Results for crystals that contain silicon: elastic constant C33 and volume per atom

Below are 15 crystals that contain silicon with their elastic constant C33 and volume per atom. The values come from calculations with CHGNet 0.3.0, run in the chgnet package. The mean atomic mass is not a calculated result. It follows from the formula.

| crystal | C33 (GPa) | volume per atom (Å³) | mean atomic mass (u) |
|---|---|---|---|
| WSi3Pb3O12 (R3) | 57.9 | 17.1 | 56.9 |
| SiO2 (P3_121) | 94.4 | 13.8 | 20.0 |
| Si2Sn (P3m1) | 108.4 | 25.2 | 58.3 |
| WSi2 (P6_222) | 201.7 | 13.6 | 80.0 |
| MoSi2 (P6_222) | 239.8 | 13.6 | 50.7 |
| NiSi (P4/mmm) | 252.4 | 11.1 | 43.4 |
| Sr2MnSiO6 (P-3m1) | 278.3 | 12.5 | 35.4 |
| TaSi2 (P6_222) | 279.7 | 14.7 | 79.0 |
| Si2C (P3m1) | 291.1 | 12.6 | 22.7 |
| ZnSiN2 (P3m1) | 300.7 | 10.8 | 30.4 |
| NbSi2 (P6_222) | 348.7 | 14.8 | 49.7 |
| Si3N4 (P6_3/m) | 382.5 | 10.6 | 20.0 |
| WSiO4 (P-42_1m) | 452.1 | 10.1 | 46.0 |
| SiO2 (rutile) | 484.7 | 8.0 | 20.0 |
| SiO2 (P4_2/mnm) | 484.7 | 8.0 | 20.0 |

In general, the higher the elastic constant C33, the smaller the volume per atom. NbSi2 and NiSi go against this. The elastic constant C33 of NbSi2 is higher, 348.7 GPa against 252.4 GPa. Yet its volume per atom is larger, 14.8 Å³ against 11.1 Å³.